### Results for crystals that contain oxygen: shear modulus, maximum zone-centre phonon frequency without LO shift, minimum optical phonon frequency and Poisson's ratio

The table lists 9 crystals that contain oxygen with their shear modulus, maximum zone-centre phonon frequency without LO shift, minimum optical phonon frequency and Poisson's ratio. All values were calculated with PET-OMat-S in UPET 0.3.1.

\begin{tabular}{lrrrrr}
\hline
crystal & structure & shear modulus (GPa) & max. phonon at Γ, no LO shift (cm⁻¹) & min. optical phonon at Γ (cm⁻¹) & Poisson's ratio \\
\hline
Ag6WSiO8 & R3 & 11 & 854 & 40.73 & 0.388 \\
CoPO4 & P3\_121 & 16 & 1068 & 42.85 & 0.238 \\
LaGe2BiO6 & R-3m & 28 & 649 & 62.91 & 0.304 \\
Li2PtP2O7 & Imma & 26 & 1149 & 71.28 & 0.196 \\
SnO2 & Pa-3 & 98 & 608 & 101.25 & 0.279 \\
SrMnNO2 & P4/mmm & 64 & 554 & 116.75 & 0.240 \\
HfNiO3 & R-3 & 75 & 654 & 119.90 & 0.299 \\
SrCo2O3 & Cmmm & 58 & 608 & 123.95 & 0.191 \\
Ti2FeNiO6 & R3 & 62 & 675 & 155.70 & 0.332 \\
\hline
\end{tabular}

No clear connection between the Poisson's ratio and the minimum optical phonon frequency can be seen here. Of all entries, Ag6WSiO8 has the highest Poisson's ratio (0.388). At the other end stands SrCo2O3, with 0.191. A similar Poisson's ratio does not imply a similar minimum optical phonon frequency. For CoPO4 the values are 0.238 and 42.85 cm⁻¹. For SrMnNO2 they are 0.240 and 116.75 cm⁻¹.